**Band gap, work function and surface energy computed for films with (010) faces that contain oxygen**

We used GPAW 26.7.0 with PBEsol to calculate the band gap, work function and surface energy of 9 films with (010) faces that contain oxygen, and the table summarizes what came out.

```
crystal         crystal structure    film  band gap (eV)  work function (eV)  surface energy (J/m²)
NbRuO4(010)                  Cmmm   9.9 Å            0.0               4.978                   0.82
IrWO5(010)                   Amm2   9.8 Å            0.0               5.199                   0.87
TaNb3O8(010)                 Cmmm   7.0 Å            0.0               3.973                   1.06
PtRhO4(010)                  Cmmm  12.8 Å            0.0               6.612                   1.07
Sr2CuO3(010)                 Immm   5.9 Å            0.0               3.431                   1.16
HfWO4(010)                   Pmmm  10.3 Å            0.0               3.232                   1.23
NbWO4(010)                   Cmmm  10.5 Å            0.0               4.662                   1.34
TaWO4(010)                   Cmmm  10.6 Å            0.0               4.641                   1.56
MgZn2CdO4(010)               Amm2  11.8 Å            0.0               5.502                   2.44
```

Across this set, knowing the surface energy of a crystal says little about its work function. The highest surface energy in the table belongs to MgZn2CdO4(010), at 2.44 J/m², while NbRuO4(010) has the lowest, at 0.82 J/m². A similar surface energy, 1.06 J/m² for TaNb3O8(010) and 1.07 J/m² for PtRhO4(010), does not mean a similar work function here: the values are 3.973 eV and 6.612 eV.